This table shows the change in volume per atom, gap between filled and empty levels and distance to the site's neighbours of 7 point defects in crystals that contain oxygen. None of the values is measured: all were calculated in Quantum ESPRESSO 7.5 with PBE.

<table>
<tr><th>crystal</th><th>crystal structure</th><th>defect</th><th>change in volume (%)</th><th>gap between filled and empty levels (eV)</th><th>mean distance to neighbours (Å)</th></tr>
<tr><td>ZrO2</td><td>Ccce</td><td>Nb-doped, +1.5% biaxial strain in the (110) plane, cell of 24 atoms</td><td>-0.4</td><td>0.1</td><td>2.020</td></tr>
<tr><td>Li6MoGeO8</td><td>P2</td><td>12.5% F</td><td>1.0</td><td>0.7</td><td>2.138</td></tr>
<tr><td>SrCaTi2O6</td><td>I-42m</td><td>Ba-doped, cell of 40 atoms</td><td>1.1</td><td>2.1</td><td>2.816</td></tr>
<tr><td>LaTaO4</td><td>P2_1/c</td><td>Zr-doped, cell of 24 atoms</td><td>1.2</td><td>0.0</td><td>2.106</td></tr>
<tr><td>Li2NbBiO6</td><td>R-3</td><td>Zr-doped, cell of 40 atoms</td><td>1.4</td><td>0.0</td><td>2.089</td></tr>
<tr><td>ZrHfSi2O8</td><td>I-4</td><td>Ga-doped, cell of 24 atoms</td><td>2.8</td><td>0.0</td><td>1.858</td></tr>
<tr><td>GeO2</td><td>rutile</td><td>As-doped, cell of 24 atoms</td><td>32.4</td><td>0.4</td><td>2.491</td></tr>
</table>

There is a tendency in the table for the distance to the site's neighbours to be larger where the gap between filled and empty levels is larger. We should not read too much into this tendency. For Nb-doped ZrO2 the gap between filled and empty levels is 0.1 eV and for Zr-doped LaTaO4 it is 0.0 eV, so Nb-doped ZrO2 has the larger gap between filled and empty levels. Its distance to the site's neighbours, however, is smaller, at 2.020 Å against 2.106 Å.